Below you will find band gap and formation energy of 10 crystals of space group P2_1/c that contain sulfur. The numbers come from PBE calculations run in GPAW.

\begin{tabular}{lrr}
\hline
crystal & band gap (eV) & formation energy (eV/atom) \\
\hline
FeTeS & 0.000 & -0.0980 \\
ZnCuS4 & 0.000 & -0.2281 \\
CuAgS2 & 0.000 & -0.0656 \\
BaBeS4 & 0.789 & -0.7256 \\
WS3 & 0.846 & -0.3472 \\
SrBeS4 & 0.858 & -0.7673 \\
HfS2 & 0.911 & -1.4878 \\
CaBeS4 & 1.878 & -0.7843 \\
MgBeS4 & 2.007 & -0.6485 \\
Na2ZnS2 & 2.299 & -1.0032 \\
\hline
\end{tabular}

The formation energy is highest for CuAgS2, at -0.0656 eV/atom, and lowest for HfS2, at -1.4878 eV/atom. Sorting by band gap mostly sorts by formation energy in reverse: crystals with a larger band gap generally show a lower formation energy. MgBeS4 and SrBeS4 are a case where it does not hold. MgBeS4 has 2.007 eV for band gap and SrBeS4 has 0.858 eV, yet the formation energy of MgBeS4 is higher, at -0.6485 eV/atom against -0.7673 eV/atom. The series MgBeS4 -0.6485 eV/atom, CaBeS4 -0.7843 eV/atom, SrBeS4 -0.7673 eV/atom, BaBeS4 -0.7256 eV/atom swaps one element for the next one down its group, but the formation energy goes up at some steps and down at others.